# Formation energy, density of states near the Fermi level and volume per atom of crystals of space group C2/m

Below are the formation energy, density of states near the Fermi level and volume per atom of 8 crystals of space group C2/m, all calculated in the unnamed code at the PBE level.

| crystal | formation energy (eV/atom) | DOS within 0.2 eV of the Fermi level (states/eV per atom) | volume per atom (Å³) |
|---|---|---|---|
| K2AuF4 | -1.908 | 0.498 | 18.496 |
| NaY2ScS4 | -1.897 | 0.354 | 20.537 |
| CaLaAg4Ge4 | -0.395 | 0.315 | 21.172 |
| Hf4CdPd | -0.277 | 0.515 | 20.795 |
| AlBP2 | -0.219 | 0.054 | 15.875 |
| TaWSi2Ge2 | -0.185 | 0.265 | 15.054 |
| TiNbMo2 | -0.070 | 1.132 | 16.399 |
| GaInSb2 | 0.024 | 0.416 | 26.141 |

These data show no clear trend of formation energy with volume per atom. The volume per atom hardly separates NaY2ScS4 (20.537 Å³) from Hf4CdPd (20.795 Å³), but the formation energy does: -1.897 eV/atom against -0.277 eV/atom. The formation energy is highest for GaInSb2, at 0.024 eV/atom, and lowest for K2AuF4, at -1.908 eV/atom.

Measured volumes are usually slightly smaller than those from PBE, so its densities are slightly too low.